# Crystals of 5 elements and their calculated band gap and effective electron mass

We collect here the band gap and effective electron mass of 6 crystals of 5 elements. Each value was computed with r2SCAN using GPAW 26.7.0. The geometries used here come from an earlier relaxation with r2SCAN+D3(BJ).

| crystal | band gap (eV) | electron mass (mₑ) |
|---|---|---|
| Al5Ga3Te3Se3S2 (Pm) | 1.311 | 0.500 |
| Al7GaTe3Se3S2 (Pm) | 1.355 | 0.576 |
| CuPbH12N2O6 (P-1) | 1.507 | 0.672 |
| CuSiH12N2O6 (P-1) | 1.560 | 3.618 |
| CuGeH12N2O6 (P-1) | 1.630 | 3.385 |
| Ag2C2SN2O (Pm) | 2.254 | 0.682 |

Where the effective electron mass is larger, the band gap is usually larger as well. One exception concerns CuSiH12N2O6 and Ag2C2SN2O. Of the two, CuSiH12N2O6 has the larger effective electron mass, at 3.618 mₑ compared with 0.682 mₑ. Its band gap of 1.560 eV is nevertheless smaller than the 2.254 eV found for Ag2C2SN2O. The effective electron mass ranges from 0.500 mₑ for Al5Ga3Te3Se3S2 to 3.618 mₑ for CuSiH12N2O6. A similar effective electron mass does not imply a similar band gap. CuPbH12N2O6 and Ag2C2SN2O have effective electron masses of 0.672 mₑ and 0.682 mₑ but band gaps of 1.507 eV and 2.254 eV.